## Computed layer spacing and mean nearest-neighbour distance across sheets that contain selenium

For 9 sheets that contain selenium, the layer spacing and mean nearest-neighbour distance were calculated with SevenNet-0+D3(BJ), using SevenNet, and the results are collected in the table.

```
crystal,form,layer spacing (Å),mean nearest-neighbour distance (Å)
PtSe2,"parallel, Se over a deeper Se",5.0315,2.52
MoSe2,2 layers,6.3835,2.53
CdPSe3,2 layers,6.4146,2.33
Sb4Te3Se3,2 layers,9.6680,2.88
ZrSnSe3S,2 layers,5.8847,2.65
ScBi2SbTe4Se2,2 layers,9.9183,2.89
Bi4Se3S3,2 layers,9.3390,2.81
GaIn3TeSe3,2 layers,8.4280,2.61
As2Se3,3 layers,4.8602,2.49
```

In most pairs of crystals, the one with the larger mean nearest-neighbour distance also has the larger layer spacing. The mean nearest-neighbour distance of PtSe2 is larger than that of CdPSe3, 2.52 Å compared with 2.33 Å, and still its layer spacing is smaller: 5.0315 Å for PtSe2, 6.4146 Å for CdPSe3. The largest mean nearest-neighbour distance in this set belongs to ScBi2SbTe4Se2 (2.89 Å) and the smallest to CdPSe3 (2.33 Å).